**Work function and density of states near the Fermi level calculated for films that contain silicon**

The table below lists the work function and density of states near the Fermi level of 10 films that contain silicon. All values were calculated with WC in SIESTA. Structural relaxation was done in advance with r2SCAN, and these calculations start from the relaxed structures.

```
crystal          crystal structure    film  work function (eV)  DOS within 0.2 eV of the Fermi level (states/eV per atom)
TiMoSi2(100)                Pmn2_1   5.9 Å               4.305                                                        0.7
TiSiGe(010)                   Fdd2  10.8 Å               3.820                                                        0.7
TiTaSi2Ge2(100)                 C2   8.5 Å               4.245                                                        0.6
LaOs2Si2(100)               I4/mmm   6.3 Å               3.836                                                        0.9
W2MoSi6(100)                  Fmmm   6.8 Å               4.239                                                        0.7
PtSi(110)                     Pnma   9.1 Å               4.741                                                        0.3
ZrTiSi4(010)                   P-1   5.0 Å               3.995                                                        0.5
ZrTiSi3Ge(100)                  C2   8.7 Å               3.893                                                        0.5
HfCoNiSi2(010)                C2/m   5.5 Å               4.460                                                        0.9
ZrHfCo4Si4(010)               C2/m   3.7 Å               4.543                                                        0.9
```

The work function does not follow the density of states near the Fermi level in any clear way across this set. Taking the 3 crystals that contain germanium as one group, their mean work function is 3.986 eV. The remaining crystals have a mean of 4.303 eV. Of the crystals in the table, PtSi(110) has the largest work function, at 4.741 eV, and TiSiGe(010) has the smallest, at 3.820 eV.